### Worked example: minimum direct gap and electron affinity of sheets that contain gallium

Below you will find 14 sheets that contain gallium, together with their minimum direct gap and electron affinity. These numbers were calculated using GPAW and HSE06@PBE. These calculations start from crystal structures that had been relaxed with another method, namely PBE+D3(BJ).

```
crystal                               form  minimum direct gap (eV)  electron affinity (eV)
GaSe                  parallel, Se over Ga                    2.279                   3.645
GaTeCl                        single layer                    3.264                   3.961
GaIn3Se3S                     single layer                    2.508                   4.115
LiGaCl4                           3 layers                    4.616                   4.172
Ga3InSe2S2                    single layer                    2.875                   3.631
GaS           turned 180°, S over a hollow                    2.992                   3.631
Ga3In3Te2Se4                  single layer                    2.181                   3.764
GaIn2Se3                      single layer                    2.397                   3.974
GaTe                              3 layers                    1.577                   3.860
GaIn2Se2S                         2 layers                    1.806                   4.376
Ga3SeS2                       single layer                    3.205                   3.462
GaAgBr4                       single layer                    2.617                   4.412
Li3AlGa2S6                        2 layers                    3.406                   4.187
Ga3Se2S                       single layer                    3.087                   3.444
```

Of the crystals in the table, LiGaCl4 has the largest minimum direct gap, at 4.616 eV, and GaTe has the smallest, at 1.577 eV. In this table, the electron affinity and the minimum direct gap show no clear relation to each other.